# Table of band gaps: crystals of space group P2_1/c

We calculated the band gaps of 15 crystals of space group P2_1/c with r2SCAN in the unnamed code and give the results in the table. The mean atomic mass is not a calculated result. It follows directly from the formula.

```
crystal   band gap (eV)  mean atomic mass (u)
IrSnSe             0.55                129.97
CoPdGe2            0.00                 77.65
TaIrO4             0.59                 72.86
TaNO               2.35                 70.32
HfNbO4             0.00                 55.90
RhP2               0.46                 54.95
HfGeO4             3.33                 52.52
La2YScO6           4.74                 50.77
CoP2               0.56                 40.29
ZrGeO4             3.20                 37.98
MoO3               1.96                 35.99
ZrTiO4             2.55                 33.85
TiGeO4             1.95                 30.75
K2CO3              4.57                 23.03
Li2SO4             6.93                 15.71
```

Crystals with a larger band gap mostly have a lower mean atomic mass, though not in every case. This does not hold for HfGeO4 against TiGeO4. With 3.33 eV its band gap is larger than the 1.95 eV of TiGeO4, but its mean atomic mass is higher: 52.52 u compared with 30.75 u.